The table below lists the calculated minimum direct gaps of 20 crystals of two elements, obtained with SCAN in VASP. Structural relaxation was not part of these runs: it had been done before with PBEsol. Only the mean atomic mass was obtained without calculation, simply from the formula.

| crystal | structure | minimum direct gap (eV) | mean atomic mass (u) |
|---|---|---|---|
| SrBr2 | fluorite | 4.928 | 82.5 |
| RuGe | P2_13 | 0.320 | 86.8 |
| SnO2 | fluorite | 2.011 | 50.2 |
| WO3 | P-42_1m | 1.412 | 58.0 |
| KI | rock salt | 4.635 | 83.0 |
| HfSe2 | P2_1/c | 1.107 | 112.1 |
| TiO2 | Pbcn | 3.031 | 26.6 |
| CsI | rock salt | 4.514 | 129.9 |
| SnO2 | I4_1/amd | 2.480 | 50.2 |
| ZrO2 | fluorite | 4.323 | 41.1 |
| SiO2 | C222_1 | 6.173 | 20.0 |
| AlSb | zinc blende | 1.854 | 74.4 |
| SrI2 | fluorite | 3.463 | 113.8 |
| ZrS2 | Pca2_1 | 1.456 | 51.8 |
| RuS2 | Pnnm | 1.599 | 55.1 |
| SnC | zinc blende | 0.952 | 65.4 |
| PbTe | rock salt | 0.829 | 167.4 |
| Ca2Si | Pnma | 0.392 | 36.1 |
| SrCl2 | fluorite | 5.952 | 52.8 |
| Bi2O3 | Pccn | 2.489 | 93.2 |

If the crystals are sorted by minimum direct gap, the mean atomic mass column does not follow in any clear way. Consider the series SrCl2 5.952 eV, SrBr2 4.928 eV, SrI2 3.463 eV. One element is replaced by the next heavier member of its group each time, and each step lowers the minimum direct gap.